## Results for crystals that contain molybdenum: shear modulus and longitudinal speed of sound

Calculations with SevenNet-l3i5 in SevenNet 0.13.0 yield the shear modulus and longitudinal speed of sound of 12 crystals that contain molybdenum, which the table collects. Unlike the other columns, the mean atomic mass is taken from the formula, not from the calculations.

```
crystal           shear modulus (GPa)  longitudinal speed of sound (km/s)  mean atomic mass (u)
CrFeCoMo3B4 (Pm)                111.7                                 7.4                  49.8
WMoSi4 (Cmmm)                    99.2                                 6.6                  65.4
WMoN2 (Pmc2_1)                  108.3                                 6.2                  77.0
VMoN2 (Pmm2)                    132.9                                 8.2                  43.7
NbMo3 (P2/m)                     45.2                                 5.7                  95.2
Zr2HfMoN4 (Pmm2)                 86.7                                 6.5                  64.1
AlMo3 (Immm)                     51.3                                 5.8                  78.7
Ta3Mo2 (Fmmm)                    31.3                                 4.2                 146.9
TiMo3 (Cmmm)                     41.2                                 5.6                  83.9
HfMoN2 (P-3m1)                   97.7                                 6.6                  75.6
CrMoSiC (R3m)                    45.4                                 6.3                  47.0
Cr3FeCoMoB4 (Pm)                127.9                                 7.9                  41.0
```

Crystals with a higher longitudinal speed of sound tend to have a higher shear modulus as well, though not without exception. The tendency does not hold for Zr2HfMoN4 and WMoN2. Although Zr2HfMoN4 has a higher longitudinal speed of sound (6.5 km/s, compared with 6.2 km/s), its shear modulus is lower: 86.7 GPa against 108.3 GPa. With 132.9 GPa, VMoN2 has the highest shear modulus of all, while the shear modulus of Ta3Mo2, 31.3 GPa, is the lowest in the table. The 4 crystals that contain nitrogen have a mean shear modulus of 106.4 GPa, the others one of 69.2 GPa. Similar longitudinal speeds of sound, 6.2 km/s and 6.3 km/s, go with clearly different shear moduli in WMoN2 and CrMoSiC: 108.3 GPa and 45.4 GPa.